### Data on density of states near the Fermi level and density for crystals of space group Fm-3m

Calculations with r2SCAN in the unnamed code gave the density of states near the Fermi level and density shown here for 20 crystals of space group Fm-3m. The mean atomic mass follows directly from the formula of each crystal and is not a result of the calculations.

\begin{tabular}{lrrr}
\hline
crystal & DOS within 0.2 eV of the Fermi level (states/eV per atom) & mean atomic mass (u) & density (g/cm³) \\
\hline
YH3 & 0.06 & 22.98 & 4.45 \\
Zn2Ni6C & 0.18 & 54.99 & 8.71 \\
Ba2TiTaO6 & 0.23 & 59.95 & 7.49 \\
CaLaTi2O6 & 0.26 & 37.07 & 5.21 \\
Au7Pd & 0.27 & 185.65 & 17.96 \\
Cu7Pd & 0.28 & 68.91 & 9.58 \\
Al7Ag & 0.28 & 37.09 & 3.82 \\
Cu7Au & 0.30 & 80.22 & 10.81 \\
Ba2NaRuO6 & 0.42 & 49.47 & 5.86 \\
TiZn3 & 0.45 & 61.00 & 7.04 \\
LaMg3 & 0.46 & 52.96 & 3.33 \\
KBaHf2O6 & 0.62 & 62.94 & 7.23 \\
Y6Al2C & 0.67 & 66.60 & 4.36 \\
Ba2AlOsS6 & 0.75 & 68.42 & 5.27 \\
Ca6SiSnN2 & 0.75 & 41.53 & 3.05 \\
TiMo3 & 0.78 & 83.93 & 8.96 \\
Ba2AlOsSe6 & 0.99 & 96.57 & 6.37 \\
TiPd7 & 1.00 & 99.10 & 11.07 \\
Pt7Sb & 1.03 & 185.92 & 19.41 \\
TiTa3 & 1.64 & 147.68 & 13.81 \\
\hline
\end{tabular}

Across the table, the density ranges from 3.05 g/cm³ for Ca6SiSnN2 to 19.41 g/cm³ for Pt7Sb. A higher mean atomic mass mostly goes with a higher density in this set. Against the trend, Ba2AlOsS6, although its mean atomic mass (68.42 u) is higher than that of Zn2Ni6C (54.99 u), has a density of 5.27 g/cm³, which is lower than the 8.71 g/cm³ of Zn2Ni6C. The lower density of Ba2AlOsS6, despite its heavier atoms, follows from the space they occupy. The volume per atom is 21.6 Å³, compared with 10.5 Å³ for Zn2Ni6C. LaMg3 and CaLaTi2O6 also depart from the tendency. LaMg3 has the higher mean atomic mass (52.96 u vs. 37.07 u) but the lower density (3.33 g/cm³ vs. 5.21 g/cm³). Although the atoms of LaMg3 are heavier than those of CaLaTi2O6, LaMg3 has the lower density, because its volume per atom of 26.4 Å³ exceeds the 11.8 Å³ of CaLaTi2O6. For the 3 entries that contain palladium, the mean density is 12.87 g/cm³, compared with 7.36 g/cm³ for all other entries.